## Debye temperature, elastic constant C11, volume per atom and Young's modulus of crystals that contain lead

Below you will find 7 crystals that contain lead, each with its Debye temperature, elastic constant C11, volume per atom and Young's modulus as calculated in UPET with PET-OMat-S.

```json
[
  {"crystal": "K4PbP2", "structure": "R-3m", "elastic Debye temperature (K)": 174.14, "C11 (GPa)": 25.8, "volume per atom (Å³)": 39.2, "Young's modulus (GPa)": 20.64},
  {"crystal": "Pb8Te4SeS3", "structure": "R-3m", "elastic Debye temperature (K)": 175.05, "C11 (GPa)": 68.1, "volume per atom (Å³)": 31.5, "Young's modulus (GPa)": 54.80},
  {"crystal": "SnPb2Se3", "structure": "P-3m1", "elastic Debye temperature (K)": 191.04, "C11 (GPa)": 73.8, "volume per atom (Å³)": 29.3, "Young's modulus (GPa)": 58.72},
  {"crystal": "PbSnS2", "structure": "P4/mmm", "elastic Debye temperature (K)": 230.38, "C11 (GPa)": 88.9, "volume per atom (Å³)": 26.1, "Young's modulus (GPa)": 68.01},
  {"crystal": "PdPb", "structure": "NiAs type", "elastic Debye temperature (K)": 143.35, "C11 (GPa)": 89.8, "volume per atom (Å³)": 22.8, "Young's modulus (GPa)": 46.53},
  {"crystal": "FeRu2Pb", "structure": "Heusler", "elastic Debye temperature (K)": 305.30, "C11 (GPa)": 253.1, "volume per atom (Å³)": 15.9, "Young's modulus (GPa)": 172.41},
  {"crystal": "Ti2MnPbO6", "structure": "R3", "elastic Debye temperature (K)": 382.21, "C11 (GPa)": 238.0, "volume per atom (Å³)": 12.1, "Young's modulus (GPa)": 114.66}
]
```

Of the crystals in the table, K4PbP2 has the largest volume per atom (39.2 Å³) and Ti2MnPbO6 the smallest volume per atom (12.1 Å³). On the whole, the elastic constant C11 goes down as the volume per atom goes up: where the volume per atom is larger, the elastic constant C11 is mostly lower. An example that does not fit is FeRu2Pb, whose volume per atom of 15.9 Å³ is larger than the 12.1 Å³ of Ti2MnPbO6, while its elastic constant C11, at 253.1 GPa, is higher than the 238.0 GPa of Ti2MnPbO6.